The table below lists the maximum zone-centre phonon frequency without LO shift, formation energy and mean nearest-neighbour distance of 9 crystals of space group R3m, calculated with r2SCAN in the unnamed plane-wave code.

```
crystal    max. phonon at Γ, no LO shift (cm⁻¹)  formation energy (eV/atom)  mean nearest-neighbour distance (Å)
ZnSnN2                                      642                        0.03                                2.041
Ga5SbAsP3                                   374                       −0.40                                2.401
MgZnO2                                      555                       −2.23                                1.969
SrZrO2                                      534                       −2.62                                2.141
Hg5Se4S                                     246                       −0.24                                2.643
LiYTe2                                      274                       −1.26                                2.859
CuGeAsS                                     379                       −0.28                                2.283
Cu3AsSe3S                                   296                       −0.21                                2.317
In2CS                                       539                        0.08                                2.277
```

On the whole, the maximum zone-centre phonon frequency without LO shift tends to fall as the mean nearest-neighbour distance rises. For ZnSnN2 and MgZnO2 the pattern is reversed: ZnSnN2 has the larger mean nearest-neighbour distance (2.041 Å vs 1.969 Å) but the higher maximum zone-centre phonon frequency without LO shift (642 cm⁻¹ vs 555 cm⁻¹).

Some of the crystals considered here exist only on paper, and the calculations do not show which of them can be made.